Computed bulk moduli of crystals that contain platinum

For 7 crystals that contain platinum, the bulk moduli given here come from PBEsol calculations run in the unnamed plane-wave code. The formula alone fixes the mean atomic mass, so this column is not a computed result.

```
crystal   structure  mean atomic mass (u)  bulk modulus (GPa)
K2PtBr6       Fm-3m                    84                  15
Rb2Pt3S4       Fmmm                    98                  21
Mg2Pt        I4/mcm                    81                  76
PtSn2         Fm-3m                   144                 106
HfPt           Cmcm                   187                 188
Pt3Sn         Pm-3m                   176                 230
MoPt3          R-3m                   170                 284
```

Among these crystals, the highest bulk modulus belongs to MoPt3 and the lowest bulk modulus to K2PtBr6. In general, the mean atomic mass is higher where the bulk modulus is higher. MoPt3 and HfPt go against this tendency: MoPt3 has the higher bulk modulus (284 GPa against 188 GPa), yet its mean atomic mass is lower (170 u against 187 u).